**Mean nearest-neighbour distance and band gap for a set of films that contain sulfur**

We calculated the mean nearest-neighbour distance and band gap of 10 films that contain sulfur with WC. The runs were done in SIESTA. The table shows the results.

\begin{tabular}{lrrrr}
\hline
crystal & crystal structure & film & mean nearest-neighbour distance (Å) & band gap (eV) \\
\hline
SnS(110) & Pnma & 3.8 Å & 2.6540 & 0.9 \\
CuInS2(110) & I-42d & 7.9 Å & 2.3064 & 0.8 \\
CdS(110) & zinc blende & 4.1 Å & 2.4575 & 2.3 \\
Si3Sn3S2O10(010) & – & 10 Å, S at the surface & 1.9035 & 0.0 \\
Cd4PbS5(010) & C2/m & 3.9 Å & 2.5007 & 1.9 \\
KAuS(100) & Cmcm & 9.4 Å & 2.6065 & 2.0 \\
LuS(110) & rock salt & 11.3 Å & 2.6180 & 0.0 \\
Ge4SnTe4S(11-20) & R3m & 8.4 Å & 2.7299 & 0.7 \\
PdS2(100) & Pbca & 8.3 Å & 2.1592 & 0.0 \\
HgS(10-10) & wurtzite & 10.8 Å & 2.5041 & 0.8 \\
\hline
\end{tabular}

The mean nearest-neighbour distance varies without a clear pattern as the band gap changes.